The maximum atomic spin moment and gap between filled and empty levels shown here were obtained from PBE calculations in the unnamed plane-wave code for 11 point defects in crystals that contain silicon.

```
crystal    crystal structure                                      defect  max. spin moment of an atom (μB)  gap between filled and empty levels (eV)
Si2GeO6                   C2                                     4.17% N                              0.54                                     1.060
Ge2SiN4                   Pm  Ge vacancy (site 1 of 4), cell of 41 atoms                              0.64                                     0.068
ZnAl6SiN8                 Pm   N vacancy (site 6 of 6), cell of 31 atoms                              0.07                                     0.236
Si2SnC                   R3m                Sn vacancy, cell of 27 atoms                              0.24                                     0.000
SiO2                   I-42d  middle pair of N dopants, cell of 24 atoms                              0.52                                     0.708
YScSi2O7                  C2           Li interstitial, cell of 34 atoms                              0.22                                     0.000
Mg2SiSnO6                 R3                  Ga-doped, cell of 40 atoms                              0.08                                     0.000
Si5GeN8                   Pm            N interstitial, cell of 43 atoms                              0.20                                     0.869
TiSiO4                    P2                  Sb-doped, cell of 36 atoms                              0.15                                     0.557
Sc2Si2O7                C2/m                  Ti-doped, cell of 55 atoms                              0.69                                     0.501
Y2Si2O7                 C2/m                Si vacancy, cell of 32 atoms                              0.91                                     0.364
```

Within this set of crystals, gap between filled and empty levels and maximum atomic spin moment showed no clear connection. Splitting the table into the 3 crystals that contain germanium and the rest gave a mean gap between filled and empty levels of 0.666 eV for the first group and 0.296 eV for the second.